# Calculated values of band gap and mean nearest-neighbour distance for crystals of space group P4/mmm that contain iodine

The table lists the band gap and mean nearest-neighbour distance of 7 crystals of space group P4/mmm that contain iodine, which we calculate with PBEsol in the unnamed plane-wave code.

| crystal | band gap (eV) | mean nearest-neighbour distance (Å) |
|---|---|---|
| PrBi2IO4 | 0.00 | 2.44 |
| Hf2ZnIN3 | 0.00 | 2.29 |
| CsKICl | 3.94 | 3.42 |
| RbTlPb2I6 | 1.31 | 3.34 |
| Ba2NaTlI6 | 2.39 | 3.55 |
| Cs2AuSbI6 | 0.00 | 3.14 |
| Cs2ICl | 4.15 | 3.67 |

The mean band gap comes to 2.70 eV for the 3 crystals that contain caesium and to 0.93 eV for the others. The band gap tends to rise with the mean nearest-neighbour distance: where the mean nearest-neighbour distance is larger, the band gap is mostly larger too. Ba2NaTlI6 and CsKICl go against this tendency: Ba2NaTlI6 has the larger mean nearest-neighbour distance (3.55 Å against 3.42 Å), yet its band gap is smaller, 2.39 eV against 3.94 eV.